This table holds the calculated degree of spin polarisation near the Fermi level and density of states near the Fermi level of 11 crystals of space group P4/mmm. The calculations were done in GPAW 26.7.0 at the WC level. The crystal structures had been relaxed with PBE before these calculations. Keep in mind that the mean atomic mass comes from the chemical formula, not from the calculations.

| crystal | mean atomic mass (u) | degree of spin polarisation (%) | DOS within 0.2 eV of the Fermi level (states/eV per atom) |
|---|---|---|---|
| Fe2CoNi | 57 | 74.33 | 1.2 |
| CaMgV2P4 | 36 | 68.84 | 0.8 |
| La2AlFeO6 | 46 | 57.26 | 0.3 |
| TaFePb2O6 | 75 | 51.09 | 0.3 |
| Ca2TaFeO6 | 41 | 50.61 | 0.3 |
| TaFeSn2O6 | 57 | 47.00 | 0.3 |
| Sr2HfRuO6 | 55 | 38.34 | 0.3 |
| Mn2FeNi | 56 | 35.17 | 1.0 |
| MnFe2Pt3 | 125 | 32.90 | 0.7 |
| MnNi2Mo | 67 | 19.33 | 0.9 |
| MnFe2Ni3 | 57 | 14.51 | 1.1 |

For these crystals, the density of states near the Fermi level and the degree of spin polarisation near the Fermi level appear to be unrelated. Among the entries, 5 crystals contain oxygen. Their density of states near the Fermi level averages 0.3 states/eV per atom, and that of the other crystals 0.9 states/eV per atom.